Calculated lattice parameter a and Fermi velocity across crystals of the CdI2 type

Here we compare 9 crystals of the CdI2 type by their lattice parameter a and Fermi velocity. Every value comes from an r2SCAN+rVV10 calculation in the unnamed code.

```
crystal	a (Å)	mean Fermi velocity (×10⁵ m/s)
Mo2C	3.04	6.6
TaSe2	3.49	5.3
MoTe2	3.52	3.3
NbSe2	3.49	4.6
SiTe2	3.78	5.2
VTe2	3.71	2.5
FeBr2	3.70	1.6
Ag2O	3.14	3.8
Se2C	3.09	6.2
```

Where the lattice parameter a is larger, the Fermi velocity tends to be lower. With a lattice parameter a of 3.78 Å, SiTe2 outranks MoTe2 at 3.52 Å. Its Fermi velocity, however, comes out higher: 5.2 ×10⁵ m/s for SiTe2 against 3.3 ×10⁵ m/s for MoTe2.